## Results for point defects in crystals that contain oxygen: distance to the site's neighbours and change in volume per atom

Calculations with PET-OMat-S+D3(BJ), run in UPET, provide the distance to the site's neighbours and change in volume per atom of the 18 point defects in crystals that contain oxygen below.

| crystal | crystal structure | defect | mean distance to neighbours (Å) | change in volume (%) |
|---|---|---|---|---|
| MgZnO2 | P3m1 | 16.7% Al | 1.874 | 0.386 |
| HfTiO4 | P-42_1m | Zr-doped, cell of 24 atoms | 2.089 | 2.609 |
| LaCuO2 | R-3m | 12.5% Cd | 1.985 | 1.238 |
| Y2Ge2O7 | Fd-3m | Ga-doped, cell of 44 atoms | 1.994 | 0.627 |
| BaTiO3 | R3m | V-doped, cell of 35 atoms | 1.898 | -0.582 |
| SrTiO3 | I4/mcm | Ni-doped, cell of 40 atoms | 1.974 | -0.320 |
| PbTiO3 | P4mm | 12.5% Ga | 2.452 | 0.289 |
| K2TaNbO6 | P4/mmm | Cl-doped, cell of 30 atoms | 2.442 | 4.059 |
| Li2GeO3 | Cmc2_1 | Cl-doped, cell of 36 atoms | 2.294 | 3.405 |
| YNbO4 | P2/c | W-doped, cell of 24 atoms | 1.950 | 0.119 |
| SrSnO3 | R-3 | Al-doped, cell of 30 atoms | 1.991 | -2.239 |
| MgO | rock salt | 3.7% Bi | 2.306 | 3.580 |
| ZnIn2GeO6 | R-3 | Bi-doped, cell of 40 atoms | 2.200 | 6.399 |
| TiO2 | I4_1/amd | H-doped, cell of 30 atoms | 2.046 | 0.012 |
| SnO2 | P4_2/mnm | As-doped, cell of 24 atoms | 2.502 | 6.654 |
| HfO2 | P2_1/c | 12.5% N | 2.215 | 0.628 |
| Cu2O | Pn-3m | 3.12% Ge | 2.095 | 0.555 |
| ScGa2InO6 | P-3m1 | P-doped, cell of 30 atoms | 2.502 | 5.984 |

- The change in volume per atom ranges from -2.239 % for Al-doped SrSnO3 to 6.654 % for As-doped SnO2.
- As a rule, the distance to the site's neighbours is larger where the change in volume per atom is larger, with some exceptions.
- Compared with PbTiO3 with 12.5% Ga, Zr-doped HfTiO4 has a larger change in volume per atom (2.609 % against 0.289 %) and still a distance to the site's neighbours that is smaller (2.089 Å against 2.452 Å).
- A further exception involves MgZnO2 with 16.7% Al and Al-doped SrSnO3: MgZnO2 with 16.7% Al has the larger change in volume per atom (0.386 % against -2.239 %), yet its distance to the site's neighbours of 1.874 Å is smaller than the 1.991 Å of Al-doped SrSnO3.